### Change in volume per atom, substitution energy and distance to the site's neighbours of lanthanum-doped crystals

Listed below are 14 lanthanum-doped crystals with their change in volume per atom, substitution energy and distance to the site's neighbours, each worked out in SevenNet with SevenNet-l3i5.

```
crystal	crystal structure	defect	change in volume (%)	substitution energy (eV)	mean distance to neighbours (Å)
BaRh2	cubic Laves	La-doped, cell of 24 atoms	-1.2	-1.580	3.27
ScTaO4	C2/c	La-doped, cell of 24 atoms	5.7	0.011	2.45
HfSiC2	P3m1	La-doped, cell of 48 atoms	1.8	2.215	2.39
HfNb3O6	R-3	La-doped, cell of 40 atoms	2.8	0.820	2.36
Lu2Al8Co	P4/mmm	La-doped, cell of 33 atoms	2.3	0.476	3.05
BaTiO3	R3m	La-doped, −1% biaxial strain in the (0001) plane, cell of 35 atoms	-1.0	-1.352	2.79
MgZn2O3	Cmc2_1	La-doped, cell of 24 atoms	6.2	0.192	2.28
Ca2Ge	I4/mmm	La-doped, +1.5% biaxial strain in the (001) plane, cell of 24 atoms	0.4	-0.197	3.13
Ba4Ta2O9	P6_3/m	La-doped, cell of 30 atoms	-2.9	-1.079	2.40
YSb	zinc blende	La-doped, cell of 32 atoms	0.6	-0.329	3.13
CaH2CClO3	C2/m	La-doped, cell of 32 atoms	3.5	-0.958	2.56
Y2O3	Ia-3	La-doped, cell of 40 atoms	1.2	0.426	2.41
YMg	CsCl type	La-doped, cell of 32 atoms	0.8	0.035	3.34
GdO	zinc blende	La-doped, cell of 32 atoms	-1.4	-1.192	2.78
```

Looking down the change in volume per atom column, the largest value belongs to La-doped MgZn2O3 (6.2 %) and the smallest to La-doped Ba4Ta2O9 (-2.9 %). On the whole, crystals with a higher substitution energy also have a larger change in volume per atom, though not every pair follows this.

La-doped HfSiC2 goes against this: its substitution energy is higher than that of La-doped ScTaO4 (2.215 eV against 0.011 eV), yet its change in volume per atom is smaller (1.8 % against 5.7 %). La-doped Y2O3 is a further exception. Its substitution energy is higher than that of La-doped CaH2CClO3 (0.426 eV against -0.958 eV), yet its change in volume per atom is smaller than that of La-doped CaH2CClO3 (1.2 % against 3.5 %). The mean change in volume per atom is -1.7 % among the 3 crystals that contain barium, compared with 2.2 % among the rest. The defects are neutral, and their energies are given for atoms exchanged with the pure elements.